Crystals that contain gold compared by density and mean nearest-neighbour distance

This memo covers 7 crystals that contain gold. Their density and mean nearest-neighbour distance come from r2SCAN calculations run in the unnamed plane-wave code and are given in the table that follows. Do not count the mean atomic mass among the computed results. It is fixed by the formula. Whether all of these crystals can be made is not something these calculations show, and a few exist only on paper.

```
crystal           density (g/cm³)  mean nearest-neighbour distance (Å)  mean atomic mass (u)
AuPtSnBi (P3m1)            12.920                                 2.78                179.94
YAu2 (I4/mmm)              12.808                                 2.99                160.95
In3Au2Sn (R-3m)             9.871                                 2.85                142.85
InAuPd2Sn (P3m1)           11.064                                 2.69                128.67
In8Ag3Au (Pm-3m)            8.317                                 2.85                119.93
AuCl (I4_1/amd)             7.460                                 2.31                116.21
LiZrNbAu (Pmm2)             9.061                                 2.68                 97.01
```

In most rows, a higher density is paired with a higher mean atomic mass. Treat this as a tendency, not a rule. A counterexample: InAuPd2Sn (density 11.064 g/cm³, mean atomic mass 128.67 u) and In3Au2Sn (density 9.871 g/cm³, mean atomic mass 142.85 u). The density of InAuPd2Sn is higher, yet its mean atomic mass is lower. In3Au2Sn is the less dense of the two even though its atoms are heavier. The reason is that they take up more room: the volume per atom is 24.029 Å³ for In3Au2Sn against 19.311 Å³ for InAuPd2Sn. Density is mean atomic mass divided by volume per atom, so the extra volume more than cancels the extra mass. The density spans a range from 7.460 g/cm³ for AuCl up to 12.920 g/cm³ for AuPtSnBi. For the 3 crystals that contain tin, the mean density comes to 11.285 g/cm³. For all others it comes to 9.412 g/cm³.